The table lists the refractive index at 589 nm and density of 8 crystals that contain sulfur, calculated with r2SCAN in VASP 6.6.1.

| crystal | structure | refractive index at 589 nm | density (g/cm³) |
|---|---|---|---|
| Ag2HgSnSe2S2 | Fmm2 | 2.78 | 5.95 |
| Ca2AgAu3Si2S8 | P2 | 2.71 | 4.92 |
| Zn3Cd2TeS4 | R3m | 2.71 | 4.79 |
| Mg2GaAgS4 | I-42m | 2.37 | 3.34 |
| GaInS3 | Cc | 2.61 | 3.80 |
| CuSiBiS | R3m | 3.93 | 5.96 |
| TiS2 | Fd-3m | 2.49 | 3.15 |
| GaInS2 | I4/mcm | 2.49 | 4.51 |

The highest refractive index at 589 nm belongs to CuSiBiS (3.93). The lowest belongs to Mg2GaAgS4 (2.37). As a tendency, the density is higher for the crystals with a higher refractive index at 589 nm. The tendency fails for GaInS3 and GaInS2. Although GaInS3 has the higher refractive index at 589 nm, 2.61 against 2.49, its density of 3.80 g/cm³ is lower than the 4.51 g/cm³ of GaInS2. Crystals that contain gallium, 3 in this table, reach a mean refractive index at 589 nm of 2.49. The remaining crystals have a mean of 2.92.